**Formation energy and density in a set of crystals of space group Cmmm that contain silver**

The table below gives the formation energy and density of 8 crystals of space group Cmmm that contain silver, calculated with PET-OMAD-S in UPET.

```
crystal,formation energy (eV/atom),density (g/cm³)
Cs2InAgBr3Cl3,-1.31,4.5
Ag6ICl5,-0.38,6.1
Ag2PbPBr,0.09,7.4
Zr4ZnAg,-0.14,7.4
Zr2Ag,-0.01,8.1
LuAg2B6,0.14,8.2
NbAg,0.22,9.9
AgMo,0.47,10.8
```

The highest density in the table belongs to AgMo (10.8 g/cm³). The lowest density belongs to Cs2InAgBr3Cl3 (4.5 g/cm³). On balance, a higher formation energy goes with a higher density in this set. An exception is Ag2PbPBr compared with Zr2Ag: although the formation energy of Ag2PbPBr is higher (0.09 eV/atom against −0.01 eV/atom), its density is lower (7.4 g/cm³ against 8.1 g/cm³).